# Table of ionisation energy and layer spacing for sheets that contain tellurium

Calculated ionisation energy and layer spacing of 13 sheets that contain tellurium (LDA, SIESTA 5.4.2).

```
crystal,form,ionisation energy (eV),layer spacing (Å)
Sc2Te3,3 layers,5.32,9.91
InTe,"parallel, Te over Te",5.25,9.55
Bi2Te2Se,3 layers,5.22,9.87
BiSbTe2Se,2 layers,5.18,9.73
Cr2SiGeTe6,2 layers,5.12,6.65
BiSbTe3,2 layers,5.09,10.07
In2Te5,2 layers,5.07,6.64
Sb4Te5Se,2 layers,4.99,9.89
GeBi2Te4,2 layers,4.91,13.69
GaTe,2 layers,4.90,8.25
Sb2Te3,2 layers,4.89,9.92
WTe2,4 layers,4.78,6.86
MnBi2Te4,2 layers,4.77,13.40
```

The largest layer spacing belongs to GeBi2Te4, at 13.69 Å. The smallest layer spacing belongs to In2Te5, at 6.64 Å. The layer spacing does not follow the ionisation energy in any clear way here. For GeBi2Te4 the ionisation energy is 4.91 eV and the layer spacing 13.69 Å, for Sb2Te3 they are 4.89 eV and 9.92 Å. Similar ionisation energy, clearly different layer spacing. Averaged over the 5 crystals that contain bismuth, the layer spacing is 11.35 Å. Over the others it is 8.46 Å.